**Computed band gap and mean nearest-neighbour distance of selected crystals that contain oxygen**

This file covers 12 crystals that contain oxygen. Their band gap and mean nearest-neighbour distance are results of calculations with r2SCAN in VASP 6.6.1, not measured values. Mean atomic masses are derived from the formulas and do not depend on the calculations.

\begin{tabular}{lrrrr}
\hline
crystal & structure & band gap (eV) & mean atomic mass (u) & mean nearest-neighbour distance (Å) \\
\hline
SrCaO2 & P4/nmm & 3.91 & 39.92 & 2.408 \\
HfTi3O8 & I-42m & 2.93 & 37.51 & 1.899 \\
Ir3RuO8 & R-3 & 0.00 & 67.14 & 1.994 \\
Mg5CdO6 & P-6m2 & 2.24 & 27.49 & 2.056 \\
SrTiO3 & Amm2 & 2.28 & 36.70 & 2.097 \\
NaLaRu2O6 & P4/mmm & 0.00 & 46.00 & 2.104 \\
Yb2Ti2O7 & Fd-3m & 3.13 & 50.35 & 2.008 \\
VIn2PO8 & Amm2 & 3.50 & 36.63 & 1.700 \\
Sr2CdGeO5 & Pmm2 & 0.00 & 48.92 & 2.074 \\
TaNbO5 & P1 & 3.11 & 50.55 & 1.926 \\
La2YAlO6 & P4/mmm & 2.28 & 48.97 & 2.112 \\
Sc2CdSnO6 & P-6m2 & 0.00 & 41.70 & 2.049 \\
\hline
\end{tabular}

Although their band gap is almost equal, 2.24 eV for Mg5CdO6 and 2.28 eV for La2YAlO6, the mean atomic mass differs markedly: 27.49 u against 48.97 u. The values of the band gap and of the mean atomic mass appear unrelated across these crystals. Averaged over the 3 crystals that contain cadmium, the band gap is 0.75 eV, while the remaining crystals average 2.35 eV.